The mean nearest-neighbour distance and formation energy of 11 crystals of four elements were calculated with PBE+D3(BJ), using Quantum ESPRESSO, and are collected in the table.

```
crystal       structure  mean nearest-neighbour distance (Å)  formation energy (eV/atom)
BiSb3Br4O4         I4mm                                2.534                     -1.1830
CdGeBr2O2          Pmm2                                2.198                     -1.0552
Bi2SBr2O          P-4m2                                2.809                     -0.8324
Ga4Tl4Se7S         P3m1                                2.589                     -0.3158
Bi2Sb2Te3Se3        R3m                                2.982                     -0.2694
InBi2SbTe6          R3m                                3.041                     -0.2068
Ba2HgSnH8          P4mm                                2.193                     -0.1368
GeSnCO             P3m1                                2.033                     -0.1269
GePbCO             P3m1                                2.060                     -0.0592
LiS2ClO2           Imm2                                1.757                      0.1423
LiSe2ClO2          Imm2                                1.837                      0.2241
```

A larger mean nearest-neighbour distance generally goes with a lower formation energy in this set. The tendency does not hold for InBi2SbTe6 relative to BiSb3Br4O4: with 3.041 Å against 2.534 Å, InBi2SbTe6 has the larger mean nearest-neighbour distance, but its formation energy of -0.2068 eV/atom is higher than that of BiSb3Br4O4, -1.1830 eV/atom. Averaged over the 3 crystals that contain bromine, the formation energy is -1.0235 eV/atom. For the remaining crystals, the mean is -0.0936 eV/atom.